For 9 crystals that contain iron, the net spin moments per atom were calculated with TM in VASP 6.6.1, and the table gathers the results. These calculations start from structures that had already been relaxed with r2SCAN. Unlike the other columns, the mean atomic mass comes straight from the formula rather than from the calculations.

\begin{tabular}{lrr}
\hline
crystal & net moment per atom (μB) & mean atomic mass (u) \\
\hline
FeMo (P4/nmm) & 1.13 & 75.9 \\
FeCoRuGe (P3m1) & 1.25 & 72.1 \\
FePt3 (Cu3Au type) & 1.11 & 160.3 \\
FeCoRuGe (R-3m) & 1.24 & 72.1 \\
FeCoRuGe (F-43m) & 1.22 & 72.1 \\
FeCo2Ge (Heusler) & 1.47 & 61.6 \\
Ba2SrFe3O9 (P-3m1) & 0.72 & 44.9 \\
FeNiPt2 (P4/mmm) & 1.22 & 126.2 \\
FeNi3 (Cu3Au type) & 1.24 & 58.0 \\
\hline
\end{tabular}

At the top stands FeCo2Ge, whose net spin moment per atom of 1.47 μB is the largest in the table. At the other end lies Ba2SrFe3O9, at 0.72 μB. Set against each other, the mean atomic masses and net spin moments per atom of these crystals scatter without a clear pattern. A mean net spin moment per atom of 1.29 μB for the 4 crystals that contain germanium stands against 1.08 μB for all the others.